Each row of the table below is one of 14 crystals of 5 elements. The columns give the bulk modulus and volume per atom, which we calculated with MACE-MPA-0+D3(BJ) in MACE.

| crystal | structure | bulk modulus (GPa) | volume per atom (Å³) |
|---|---|---|---|
| Ga3In9TeSe9S2 | P31m | 27.06 | 28.6 |
| Ga9In3Te2SeS9 | P31m | 31.96 | 24.9 |
| Bi3Sb3Te6Se2S | Cm | 35.08 | 30.7 |
| Bi2Sb6Te6Se5S | Pm | 36.43 | 29.2 |
| Ag2HgSiTe3Se | Cm | 42.15 | 29.6 |
| ZnBe3Te2SeS | Cm | 72.05 | 20.1 |
| AlIn3B2As4P2 | C2 | 72.53 | 21.5 |
| Li4Cd2SiGeO8 | C2 | 79.56 | 12.2 |
| Al3Ga2InAs2P4 | P1 | 88.31 | 21.9 |
| BaSrZrPdO6 | F-43m | 143.65 | 13.7 |
| BaSrTiSnO6 | I-4 | 160.09 | 13.1 |
| Mg2Zn2SiSnO8 | Imm2 | 163.42 | 10.8 |
| Al2InSi3C3N3 | P31m | 191.91 | 11.0 |
| ZrSi2Ge4SnO16 | Cm | 219.80 | 9.9 |

As a rule, a higher bulk modulus went along with a smaller volume per atom in this table. The rule was a tendency, and it had exceptions. Not all crystals followed this. Compared with Ga9In3Te2SeS9, Ag2HgSiTe3Se had a higher bulk modulus, 42.15 GPa against 31.96 GPa, and still a larger volume per atom, 29.6 Å³ against 24.9 Å³. The bulk modulus was highest for ZrSi2Ge4SnO16 at 219.80 GPa and lowest for Ga3In9TeSe9S2 at 27.06 GPa.